For 12 films with (100) faces, the density of states near the Fermi level, net spin moment per atom and work function below were calculated with PBEsol in VASP 6.6.1.

```
crystal            crystal structure                    film  DOS within 0.2 eV of the Fermi level (states/eV per atom)  net moment per atom (μB)  work function (eV)
YMnAl(100)                    P4/nmm                   8.4 Å                                                       0.89                       0.8               3.662
Co2Si(100)                      Pnma                   7.2 Å                                                       1.16                       0.5               4.540
AlCoPt(100)                     I4mm                   5.5 Å                                                       0.92                       0.6               4.591
CoCu(100)                       C2/m                   4.0 Å                                                       0.94                       0.8               4.900
LaYFe2Si2(100)                     –   8 Å, Y at the surface                                                       0.84                       0.4               3.334
Mn2As(100)                    P4/nmm                   3.6 Å                                                       0.90                       2.2               4.160
Fe3Co(100)                      Pmma                   5.9 Å                                                       0.90                       2.4               4.966
FeNi(100)                       C2/m                  16.2 Å                                                       0.97                       1.6               5.000
Sr2Fe2Se2OF2(100)             I4/mmm                   8.0 Å                                                       0.54                       0.8               3.486
CoNiRh2(100)                       –  8 Å, Ni at the surface                                                       1.55                       0.9               5.192
CoCu4(100)                         –  7 Å, Cu at the surface                                                       0.87                       0.3               4.774
CoRh(100)                          –  8 Å, Co at the surface                                                       1.47                       1.2               5.179
```

The largest work function belongs to CoNiRh2(100), at 5.192 eV, and the smallest work function to LaYFe2Si2(100), at 3.334 eV. Where the density of states near the Fermi level is higher, the work function tends to be larger as well.

The tendency does not hold for Co2Si(100) against Fe3Co(100). With a density of states near the Fermi level of 1.16 states/eV per atom against 0.90 states/eV per atom, Co2Si(100) still has a work function of 4.540 eV, which is smaller than the 4.966 eV of Fe3Co(100). YMnAl(100) and Fe3Co(100) nearly match in density of states near the Fermi level (0.89 states/eV per atom, 0.90 states/eV per atom). In work function they clearly do not (3.662 eV, 4.966 eV). The mean work function is 4.877 eV among the 7 crystals that contain cobalt and 3.928 eV among the rest.